The table lists 8 crystals that contain scandium with their density of states near the Fermi level, formation energy, density and volume per atom. All values were calculated with PBE in CP2K 2026.2.

```
crystal           DOS within 0.2 eV of the Fermi level (states/eV per atom)  formation energy (eV/atom)  density (g/cm³)  volume per atom (Å³)
ScTaMo2 (P2/m)                                                        0.951                       0.082            9.909                17.503
Sc2Zr3Al3 (Amm2)                                                      0.871                      -0.167            4.446                20.752
Sc2PC2 (I4/mmm)                                                       0.295                      -0.480            3.771                12.763
ScIrSi3 (I4mm)                                                        0.309                      -0.593            6.516                16.383
Sc3AlC (Pm-3m)                                                        0.197                      -0.637            3.153                18.314
ScAlAs2 (R-3m)                                                        0.184                      -0.723            4.658                19.764
ScPd (CsCl type)                                                      0.685                      -0.927            6.911                18.185
YScMn2O6 (P-3m1)                                                      0.079                      -2.671            4.678                12.060
```

Among these crystals, the formation energy is highest for ScTaMo2 (0.082 eV/atom). It is lowest for YScMn2O6 (-2.671 eV/atom). A higher formation energy tends to go with a higher density of states near the Fermi level. The rule does not hold for every pair. Sc2PC2 and ScPd go against this tendency. Sc2PC2 has the higher formation energy of the two (-0.480 eV/atom against -0.927 eV/atom). Yet its density of states near the Fermi level is lower (0.295 states/eV per atom against 0.685 states/eV per atom).